Calculated band gap and electron affinity of films with (11-20) faces

This table covers 9 films with (11-20) faces. For each it gives band gap and electron affinity, as calculated with PBE using VASP. Before these calculations, all crystal structures had been relaxed with PBEsol.

| crystal | crystal structure | film | band gap (eV) | electron affinity (eV) |
|---|---|---|---|---|
| Al2GaP3(11-20) | P3m1 | 7.7 Å | 1.3 | 4.314 |
| Mg2ZnCdO4(11-20) | P3m1 | 6.6 Å | 1.8 | 3.922 |
| InN(11-20) | wurtzite | 7.1 Å | 0.5 | 4.777 |
| Cs2BrCl(11-20) | R-3m | 10.0 Å | 4.0 | 1.330 |
| SnPb4TeSe4(11-20) | R3m | 4.3 Å | 1.3 | 3.304 |
| Sr2PH(11-20) | P3m1 | 8.8 Å | 1.4 | 1.899 |
| MnZnSe2(11-20) | P3m1 | 8.1 Å | 0.5 | 4.462 |
| Si3Ge(11-20) | P3m1 | 3.9 Å, H-capped | 2.9 | 2.691 |
| CdSe(11-20) | wurtzite | 8.6 Å | 1.6 | 4.173 |

InN(11-20) has the largest electron affinity in the table, 4.777 eV. Cs2BrCl(11-20) has the smallest electron affinity, 1.330 eV. Most pairs of crystals follow one pattern. The one with the larger band gap has the smaller electron affinity. An exception is Mg2ZnCdO4(11-20). It has a larger band gap than Sr2PH(11-20) (1.8 eV and 1.4 eV), yet a larger electron affinity (3.922 eV and 1.899 eV).